# Density of states near the Fermi level and Fermi velocity of crystals that contain germanium

We ran PW91 in VASP on 12 crystals that contain germanium. What came out is the density of states near the Fermi level and Fermi velocity you see in the table. Before these runs, the structures had already been relaxed, using PBEsol. Everything is calculated except the mean atomic mass. That one you read off the formula.

| crystal | structure | DOS within 0.2 eV of the Fermi level (states/eV per atom) | mean Fermi velocity (×10⁵ m/s) | mean atomic mass (u) |
|---|---|---|---|---|
| LiGe | Immm | 0.2 | 6.58 | 39.78 |
| Ni2SiGe | Pmm2 | 0.3 | 5.88 | 54.53 |
| NbSiGeC | P3m1 | 0.3 | 5.84 | 51.41 |
| WSiGe | I4mm | 0.2 | 4.97 | 94.85 |
| SiGeSn2 | R3m | 0.2 | 4.87 | 84.53 |
| WGe2 | I4/mmm | 0.3 | 4.59 | 109.70 |
| NiGe | R-3m | 0.7 | 4.38 | 65.66 |
| ZrHfSiGe | Pmmm | 0.4 | 4.22 | 92.61 |
| ZrTiSiGe | Pmmm | 0.5 | 4.03 | 59.95 |
| TiNbGe2 | Cmmm | 0.6 | 4.03 | 71.51 |
| TaGe2Sb | R3m | 0.6 | 3.79 | 111.99 |
| ZrVSiGe | Pmm2 | 0.9 | 3.06 | 60.72 |

Put the Fermi velocity next to the density of states near the Fermi level. Mostly, when one goes up, the other goes down. The trend isn't perfect. Compare Ni2SiGe with SiGeSn2. Fermi velocity: 5.88 ×10⁵ m/s and 4.87 ×10⁵ m/s. Density of states near the Fermi level: 0.3 states/eV per atom and 0.2 states/eV per atom. So Ni2SiGe has the higher Fermi velocity, but its density of states near the Fermi level is higher.

For the Fermi velocity, the two ends are LiGe at 6.58 ×10⁵ m/s and ZrVSiGe at 3.06 ×10⁵ m/s. Split the table. The 3 crystals that contain zirconium have a mean Fermi velocity of 3.77 ×10⁵ m/s. The others have 4.99 ×10⁵ m/s.